# Calculated Young's modulus and elastic constant C11 of crystals of two elements

We look at 12 crystals of two elements in this table. The columns hold the Young's modulus and elastic constant C11. Every value was calculated with SevenNet 0.13.0 using SevenNet-l3i5.

| crystal | structure | Young's modulus (GPa) | C11 (GPa) |
|---|---|---|---|
| GaRu3 | P6_3/mmc | 31.94 | 267.8 |
| HgS | wurtzite | 36.75 | 68.0 |
| GeO2 | P3_221 | 63.62 | 59.7 |
| LaSe | rock salt | 75.95 | 182.1 |
| SiO2 | P3_121 | 84.92 | 80.4 |
| Si9C | I-4m2 | 123.39 | 153.0 |
| MoN | wurtzite | 130.59 | 294.9 |
| Co7Cu | P4/mmm | 176.54 | 188.5 |
| Fe4Ni3 | I4mm | 190.00 | 300.2 |
| MgO | rock salt | 239.38 | 240.3 |
| CoNi4 | I4/m | 253.71 | 328.0 |
| Si3N4 | I-43d | 377.04 | 374.5 |

There is a trend here. As the elastic constant C11 goes up, the Young's modulus tends to go up too. Expect some exceptions. Not every pair follows the trend. For GaRu3 the elastic constant C11 is 267.8 GPa and the Young's modulus is 31.94 GPa. For SiO2 they are 80.4 GPa and 84.92 GPa. So GaRu3 has the higher elastic constant C11, but its Young's modulus is lower.